I ran PBEsol calculations in GPAW 26.7.0 for 8 crystals that contain scandium and collected their band gaps in the table below. The mean atomic mass in the table is not a calculated result. It follows from the formula.

```
crystal              band gap (eV)  mean atomic mass (u)
Sc2AlCo (P4/mmm)               0.0                 43.96
ScPb2BiS6 (Fm-3m)              0.0                 86.07
YScO3 (R3)                     4.3                 36.37
ScTaInC (P-6m2)                0.0                 88.18
LaSc4AlN6 (C2/m)               0.3                 35.81
Sc2AlGaN4 (P4/mmm)             0.4                 30.33
Sc2V2AlGaAs2 (P2_1)            0.0                 54.79
ScAl2InN4 (R-3m)               1.5                 33.72
```

As a rule in this table, a larger band gap goes together with a lower mean atomic mass. An exception is YScO3: its band gap is larger than that of Sc2AlGaN4 (4.3 eV against 0.4 eV), yet its mean atomic mass is higher (36.37 u against 30.33 u).